Computed distance to the site's neighbours and density of states near the Fermi level for point defects in crystals that contain nitrogen

Below are 9 point defects in crystals that contain nitrogen with their distance to the site's neighbours and density of states near the Fermi level, calculated with PBE using the unnamed plane-wave code.

```
crystal     crystal structure                                            defect  mean distance to neighbours (Å)  DOS within 0.4 eV of the Fermi level (states/eV per atom)
In8AsN7                    Cm                                          6.25% Zn                             2.28                                                        0.1
Hf4C3N                   R-3m  25% Zr, −0.5% biaxial strain in the (0001) plane                             2.34                                                        0.2
Hf2TiNb3N6               P3m1                                           4.17% O                             2.27                                                        0.3
W2MoN3                   P3m1                        Sb-doped, cell of 48 atoms                             2.42                                                        0.6
Hf4AlN3              P6_3/mmc                                          16.7% Si                             3.04                                                        0.3
HfN                 rock salt                                          6.25% Zr                             2.31                                                        0.3
TaNbN2                   Imm2                                             25% B                             2.27                                                        0.6
Zr8CN7                   C2/m                                           14.3% B                             2.34                                                        0.3
TaN                   WC type                         S-doped, cell of 36 atoms                             2.35                                                        0.1
```

The density of states near the Fermi level does not follow the distance to the site's neighbours in any clear way. Compare In8AsN7 with 6.25% Zn and TaNbN2 with 25% B. Their distance to the site's neighbours is nearly equal, 2.28 Å and 2.27 Å, while their density of states near the Fermi level clearly differs, 0.1 states/eV per atom and 0.6 states/eV per atom.